Calculations with r2SCAN, carried out in the unnamed plane-wave code, give the effective electron mass, band gap, density and formation energy of the 7 crystals that contain sulfur listed below.

```json
[
  {"crystal": "Tl4SeS3 (Fmm2)", "electron mass (mₑ)": 0.290, "band gap (eV)": 0.7, "density (g/cm³)": 7.5, "formation energy (eV/atom)": -0.35},
  {"crystal": "Ag4SO (P-43m)", "electron mass (mₑ)": 0.390, "band gap (eV)": 1.1, "density (g/cm³)": 6.2, "formation energy (eV/atom)": -0.13},
  {"crystal": "Ag2SnSeS2 (Cmc2_1)", "electron mass (mₑ)": 0.092, "band gap (eV)": 0.5, "density (g/cm³)": 5.2, "formation energy (eV/atom)": -0.32},
  {"crystal": "MgCd2Se2S (I-4m2)", "electron mass (mₑ)": 0.168, "band gap (eV)": 1.8, "density (g/cm³)": 4.5, "formation energy (eV/atom)": -1.01},
  {"crystal": "Ba2MgS3 (P-3m1)", "electron mass (mₑ)": 0.460, "band gap (eV)": 2.4, "density (g/cm³)": 4.0, "formation energy (eV/atom)": -2.06},
  {"crystal": "GeSn3S8 (C2)", "electron mass (mₑ)": 0.401, "band gap (eV)": 2.5, "density (g/cm³)": 3.4, "formation energy (eV/atom)": -0.43},
  {"crystal": "Ca3GeS (Pnma)", "electron mass (mₑ)": 0.986, "band gap (eV)": 0.9, "density (g/cm³)": 2.7, "formation energy (eV/atom)": -1.34}
]
```

Among these crystals, the highest density belongs to Tl4SeS3 (7.5 g/cm³) and the lowest density to Ca3GeS (2.7 g/cm³). Where the formation energy is higher, the density is mostly higher too.

Against this trend, Ag4SO has a higher formation energy than Tl4SeS3 (−0.13 eV/atom and −0.35 eV/atom), but a density that is lower, 6.2 g/cm³ as opposed to 7.5 g/cm³. The 3 crystals that contain selenium have a mean density of 5.7 g/cm³, the others one of 4.1 g/cm³.